# Calculated minimum optical phonon frequency, density and mean nearest-neighbour distance of crystals of three elements

This exercise uses calculated data for 14 crystals of three elements. The table gives minimum optical phonon frequency, density and mean nearest-neighbour distance, obtained with PET-MAD-S 1.6 in UPET. One column is not a calculated result. The mean atomic mass follows from the formula of each crystal.

| crystal | min. optical phonon at Γ (cm⁻¹) | density (g/cm³) | mean atomic mass (u) | mean nearest-neighbour distance (Å) |
|---|---|---|---|---|
| GeSn5Se6 (C2/m) | -79.33 | 5.9 | 95 | 2.92 |
| TaAlRu (Amm2) | 10.75 | 11.2 | 103 | 2.61 |
| InTlN2 (P3m1) | 42.44 | 8.7 | 87 | 2.19 |
| ZrSi3Ge4 (Pm) | 42.74 | 5.0 | 58 | 2.45 |
| Si7Ge3Sn2 (Cm) | 44.05 | 3.9 | 54 | 2.42 |
| NaAgBr2 (P4/mmm) | 44.52 | 4.8 | 73 | 2.92 |
| YCd2Ge2 (P-3m1) | 67.08 | 6.6 | 92 | 2.75 |
| HfMoC2 (P4/mmm) | 111.09 | 11.0 | 75 | 2.23 |
| BaPtSi3 (I4mm) | 114.84 | 7.0 | 83 | 2.65 |
| SrMg2Al (P4/mmm) | 120.52 | 2.5 | 41 | 3.14 |
| Sc2Nb2Al3 (P6/mmm) | 141.49 | 4.6 | 51 | 2.73 |
| TiNbAl6 (P4/mmm) | 154.95 | 4.0 | 38 | 2.71 |
| ZrTaC2 (P4/mmm) | 155.49 | 10.2 | 74 | 2.29 |
| CaCN2 (R-3m) | 253.36 | 2.3 | 20 | 1.54 |

Of all the crystals, CaCN2 has the highest minimum optical phonon frequency, with 253.36 cm⁻¹. At the other end stands GeSn5Se6, with -79.33 cm⁻¹. Compare any two crystals in the table. In most cases, the one with the higher minimum optical phonon frequency has the lower mean atomic mass. An example against the trend is BaPtSi3 compared with ZrSi3Ge4. With 114.84 cm⁻¹ against 42.74 cm⁻¹, BaPtSi3 has the higher minimum optical phonon frequency. Its mean atomic mass, however, is higher: 83 u against 58 u. Look at the signs of the phonon frequencies in the table. A negative value marks an imaginary frequency. Such a frequency tells us that this form of the structure is not stable.